Here 9 films that contain oxygen appear with their band gap, electron affinity and ionisation energy, each computed with r2SCAN using GPAW 26.7.0. We take the crystal structures from an earlier relaxation with PBEsol.

```json
[
  {"crystal": "NiO(001)", "crystal structure": "rock salt", "film": "4.1 Å", "band gap (eV)": 0.19, "electron affinity (eV)": 3.57, "ionisation energy (eV)": 3.8},
  {"crystal": "LuNbO4(110)", "crystal structure": "I4_1/amd", "film": "7.6 Å", "band gap (eV)": 4.09, "electron affinity (eV)": 3.63, "ionisation energy (eV)": 7.7},
  {"crystal": "Zn2Cd3O5(001)", "crystal structure": "–", "film": "12 Å, Zn at the surface", "band gap (eV)": 0.34, "electron affinity (eV)": 5.71, "ionisation energy (eV)": 6.0},
  {"crystal": "Sr2Cd3O5(001)", "crystal structure": "–", "film": "12 Å, Sr at the surface", "band gap (eV)": 1.04, "electron affinity (eV)": 1.93, "ionisation energy (eV)": 3.0},
  {"crystal": "Mg3Ge2O5(001)", "crystal structure": "–", "film": "10 Å, Ge at the surface", "band gap (eV)": 2.20, "electron affinity (eV)": 3.13, "ionisation energy (eV)": 5.3},
  {"crystal": "Li2O(111)", "crystal structure": "antifluorite", "film": "15.9 Å", "band gap (eV)": 3.44, "electron affinity (eV)": 0.70, "ionisation energy (eV)": 4.1},
  {"crystal": "AlGaCu2O4(10-10)", "crystal structure": "P-3m1", "film": "5.0 Å", "band gap (eV)": 1.28, "electron affinity (eV)": 3.69, "ionisation energy (eV)": 5.0},
  {"crystal": "Hf3Se2O4(001)", "crystal structure": "–", "film": "8 Å, Se at the surface", "band gap (eV)": 1.27, "electron affinity (eV)": 4.83, "ionisation energy (eV)": 6.1},
  {"crystal": "BiVO4(001)", "crystal structure": "I4_1/a", "film": "8.7 Å", "band gap (eV)": 2.15, "electron affinity (eV)": 5.28, "ionisation energy (eV)": 7.4}
]
```

Crystals with a higher ionisation energy mostly have a larger electron affinity as well. Compare LuNbO4(110) with Zn2Cd3O5(001): LuNbO4(110) has the higher ionisation energy (7.7 eV versus 6.0 eV) but the smaller electron affinity (3.63 eV versus 5.71 eV). Li2O(111) shows the smallest electron affinity, 0.70 eV, and Zn2Cd3O5(001) the largest, 5.71 eV.